### Computed Fermi velocity and density of states near the Fermi level for a set of crystals of three elements

The table below lists the Fermi velocity and density of states near the Fermi level of 6 crystals of three elements, as calculated with mBEEF in VASP. These calculations start from structures relaxed in a preceding step with r2SCAN.

```
crystal          mean Fermi velocity (×10⁵ m/s)  DOS within 0.2 eV of the Fermi level (states/eV per atom)
YZrN2 (R-3m)                                8.2                                                       0.24
AgPtBi2 (P-3m1)                             7.6                                                       0.35
InCuSe2 (R-3m)                              4.3                                                       0.46
VGaS2 (R-3m)                                4.5                                                       0.52
VGaSe2 (R-3m)                               4.3                                                       0.56
VGaO2 (R-3m)                                3.1                                                       0.67
```

The highest density of states near the Fermi level in this set belongs to VGaO2 (0.67 states/eV per atom), and the lowest density of states near the Fermi level belongs to YZrN2 (0.24 states/eV per atom). As a broad tendency, the crystals with a higher density of states near the Fermi level are the ones with a lower Fermi velocity, though not in every case.

Not every pair fits the tendency. The density of states near the Fermi level of VGaS2 (0.52 states/eV per atom) is higher than that of InCuSe2 (0.46 states/eV per atom), but the Fermi velocity of VGaS2, 4.5 ×10⁵ m/s, is higher than the 4.3 ×10⁵ m/s found for InCuSe2. The series VGaO2 0.67 states/eV per atom, VGaS2 0.52 states/eV per atom, VGaSe2 0.56 states/eV per atom differs in a single element that descends one group, but along it the density of states near the Fermi level does not move consistently in either direction. If the crystals that contain vanadium are taken separately, their 3 values of density of states near the Fermi level average 0.58 states/eV per atom, whereas the others average 0.35 states/eV per atom.